Table of density of states near the Fermi level, surface energy and net spin moment per atom for films that contain cobalt

The table below lists the density of states near the Fermi level, surface energy and net spin moment per atom of 7 films that contain cobalt, all calculated with PBEsol in the unnamed code.

```
crystal	crystal structure	film	DOS within 0.2 eV of the Fermi level (states/eV per atom)	surface energy (J/m²)	net moment per atom (μB)
Th2CoN3(100)	Immm	7.0 Å	0.413	2.115	0.077
Fe3CoNiPd(010)	Amm2	3.6 Å	1.089	2.448	1.925
Fe5CoNi2(010)	Cmm2	7.7 Å	1.042	2.670	2.001
ThCo2As2(100)	P4/nmm	8.3 Å	0.726	1.461	0.100
Co2Pd4Si3(010)	Amm2	20.6 Å	0.624	2.243	0.106
CoNiRu(010)	P2_1/m	6.4 Å	1.529	2.921	0.651
CoPd(11-20)	WC type	5.3 Å	1.366	2.126	1.126
```

The surface energy and the net spin moment per atom largely go together in this set: a higher surface energy usually comes with a larger net spin moment per atom. One exception is given by CoNiRu(010) and Fe3CoNiPd(010): the surface energy is higher for CoNiRu(010) (2.921 J/m²) than for Fe3CoNiPd(010) (2.448 J/m²), while the net spin moment per atom is smaller for CoNiRu(010) (0.651 μB) than for Fe3CoNiPd(010) (1.925 μB). Th2CoN3(100) (2.115 J/m²) and CoPd(11-20) (2.126 J/m²) match closely in surface energy. Their net spin moment per atom, however, is 0.077 μB and 1.126 μB, respectively.